Computed surface energy, minimum direct gap, ionisation energy and electron affinity: films that contain tin

For 9 films that contain tin, surface energy, minimum direct gap, ionisation energy and electron affinity were calculated with LDA in Quantum ESPRESSO and are tabulated below.

| crystal | crystal structure | film | surface energy (J/m²) | minimum direct gap (eV) | ionisation energy (eV) | electron affinity (eV) |
|---|---|---|---|---|---|---|
| HfSnO4(100) | Cmmm | 6.7 Å | 1.090 | 1.9 | 7.97 | 6.2 |
| SnO2(100) | I4_1/amd | 4.0 Å | 1.092 | 1.8 | 7.65 | 5.8 |
| MgSn2Br6(10-10) | P-31m | 12.2 Å | 0.245 | 2.0 | 6.10 | 4.1 |
| ZrHfNi2Sn2(11-20) | R3m | 4.2 Å | 2.036 | 0.4 | 4.39 | 4.1 |
| SnPb2TeSe2(110) | I4/mmm | 9.2 Å | 0.363 | 0.2 | 4.27 | 4.1 |
| Sn2AsI(11-20) | R-3m | 4.2 Å | 0.366 | 1.1 | 4.63 | 3.9 |
| SnPb4Se5(100) | I4/mmm | 4.3 Å | 0.353 | 1.3 | 4.88 | 3.6 |
| MgSnSeS(11-20) | R3m | 5.9 Å | 0.539 | 1.9 | 5.10 | 3.5 |
| NaSnP(11-20) | P6_3mc | 5.8 Å | 0.639 | 1.1 | 4.38 | 3.4 |

Where the ionisation energy is higher, the minimum direct gap is usually larger too. Compared with MgSn2Br6(10-10), HfSnO4(100) has a higher ionisation energy (7.97 eV, 6.10 eV) and still a smaller minimum direct gap (1.9 eV, 2.0 eV). With 2.0 eV, MgSn2Br6(10-10) tops the table in minimum direct gap. At the bottom is SnPb2TeSe2(110), with 0.2 eV.